The table below lists the work function and density of states near the Fermi level of 6 films with (10-10) faces, all calculated with r2SCAN in the unnamed plane-wave code. The structures used here were relaxed beforehand with PBE.

| crystal | crystal structure | film | work function (eV) | DOS within 0.2 eV of the Fermi level (states/eV per atom) |
|---|---|---|---|---|
| ZrTi2C3(10-10) | P-3m1 | 8.2 Å | 4.06 | 0.596 |
| AlW2N(10-10) | P6_3/mmc | 7.4 Å | 4.18 | 0.556 |
| NiMoP2(10-10) | P6_3/mmc | 8.7 Å | 5.02 | 0.491 |
| PtSb2(10-10) | P-3m1 | 10.4 Å | 4.57 | 0.394 |
| PdPtSi(10-10) | P-62m | 22.4 Å | 4.86 | 0.216 |
| PdTe2(10-10) | CdI2 type | 7.1 Å | 4.89 | 0.214 |

Looking at work function and density of states near the Fermi level side by side, most crystals with a larger work function show a lower density of states near the Fermi level. The trend does not hold for NiMoP2(10-10) and PdPtSi(10-10). NiMoP2(10-10) has a larger work function than PdPtSi(10-10) (5.02 eV and 4.86 eV). Its density of states near the Fermi level of 0.491 states/eV per atom is still higher than the 0.216 states/eV per atom of PdPtSi(10-10). The density of states near the Fermi level spans from 0.214 states/eV per atom for PdTe2(10-10) up to 0.596 states/eV per atom for ZrTi2C3(10-10).